We calculate the lattice parameter b and lattice parameter a of 8 crystals of space group Pm that contain silicon. We use RPBE and run the calculations in SIESTA 5.4.2. The table below shows the results. No calculation gives the mean atomic mass. We take it from the formula.

| crystal | mean atomic mass (u) | b (Å) | a (Å) |
|---|---|---|---|
| Ni2PdPtSi4 | 66 | 3.4638 | 5.4654 |
| NiPtSi2 | 77 | 3.4914 | 5.4541 |
| NiPd3Pt4Si8 | 86 | 3.5274 | 5.6351 |
| PdPtSi2 | 89 | 3.5489 | 5.6951 |
| Pd4PtRuSi3 | 90 | 3.6745 | 6.2884 |
| ZrV3Si4 | 45 | 3.7071 | 4.9776 |
| Ta3NiSi4 | 89 | 3.7786 | 4.9591 |
| Mg3In3Si2 | 59 | 4.3207 | 6.8577 |

Compare the mean atomic mass with the lattice parameter a. No clear trend links them in this set.